**Surface energy, ionisation energy and band gap of films that contain aluminium**

Below are surface energy, ionisation energy and band gap of 12 films that contain aluminium. All values were calculated in Quantum ESPRESSO 7.5 with PBEsol.

```
crystal             crystal structure    film  surface energy (J/m²)  ionisation energy (eV)  band gap (eV)
AlGaO3(10-11)                     R-3   4.0 Å                  1.293                   6.224          2.655
Sc3Al2N5(001)                    Immm  22.8 Å                  2.781                   3.130          0.497
Al4GaP5(11-20)                    R3m   5.8 Å                  1.033                   5.594          0.360
Al3In2As2P3(11-20)                R3m   4.0 Å                  0.633                   5.642          1.875
Al5As4P(100)                      I-4   8.9 Å                  1.357                   4.813          0.198
AlIn3P4(11-20)                   P3m1   4.1 Å                  0.574                   5.707          2.000
AlInCu2O4(10-10)                P-3m1   5.3 Å                  0.673                   5.032          0.697
Al3In2P5(11-20)                   R3m   6.0 Å                  0.871                   5.528          0.526
GaAl3N4(11-20)                   P3m1   4.7 Å                  2.348                   5.467          1.814
Al2In3As2P3(010)                   Cm   4.1 Å                  0.593                   5.501          1.778
Al4GeO8(001)                     C2/m  22.7 Å                  1.642                   6.659          2.114
ScAlN2(11-20)                    R-3m   9.1 Å                  2.805                   3.791          0.846
```

Of all entries, AlGaO3(10-11) has the largest band gap and Al5As4P(100) the smallest band gap, at 2.655 eV and 0.198 eV. On the whole, the band gap is larger where the ionisation energy is higher. Compared with ScAlN2(11-20), Al4GaP5(11-20) has the higher ionisation energy (5.594 eV against 3.791 eV), yet its band gap of 0.360 eV is smaller than the 0.846 eV of ScAlN2(11-20). Although Al4GaP5(11-20) and Al2In3As2P3(010) have almost equal ionisation energy (5.594 eV, 5.501 eV), the band gap is 0.360 eV for Al4GaP5(11-20) and 1.778 eV for Al2In3As2P3(010). For the 3 crystals that contain oxygen, the band gap averages 1.822 eV. The remaining crystals average 1.099 eV.